This memo reports volume per atom, band gap, electronic permittivity and static permittivity for 8 crystals that contain silicon. All values come from r2SCAN calculations in the unnamed code.

<table>
<tr><th>crystal</th><th>structure</th><th>volume per atom (Å³)</th><th>band gap (eV)</th><th>electronic relative permittivity</th><th>static relative permittivity</th></tr>
<tr><td>CaLa2SiO6</td><td>R-3</td><td>12.38</td><td>4.715</td><td>4.341</td><td>23.9</td></tr>
<tr><td>Ca2SiO4</td><td>I4/mmm</td><td>10.57</td><td>4.915</td><td>3.498</td><td>14.8</td></tr>
<tr><td>CaMgSi2P4</td><td>I-4</td><td>21.24</td><td>1.634</td><td>8.514</td><td>14.2</td></tr>
<tr><td>Si7PbC8</td><td>Pm</td><td>11.18</td><td>1.218</td><td>7.414</td><td>11.1</td></tr>
<tr><td>MgCdSi2P4</td><td>I-4</td><td>21.04</td><td>1.725</td><td>8.646</td><td>11.0</td></tr>
<tr><td>SiGe4SnN8</td><td>Pm</td><td>12.60</td><td>2.415</td><td>4.881</td><td>10.4</td></tr>
<tr><td>In2SiGeO7</td><td>Cm</td><td>12.45</td><td>3.195</td><td>3.392</td><td>10.0</td></tr>
<tr><td>K2SiF6</td><td>Fm-3m</td><td>14.41</td><td>8.602</td><td>1.863</td><td>5.0</td></tr>
</table>

At 8.602 eV, the band gap of K2SiF6 is the largest in the set. Si7PbC8 has the smallest, 1.218 eV. A larger band gap usually goes with a lower electronic permittivity in this set. The trend fails for MgCdSi2P4 against Si7PbC8: MgCdSi2P4 leads in band gap (1.725 eV against 1.218 eV), but its electronic permittivity is higher (8.646 against 7.414).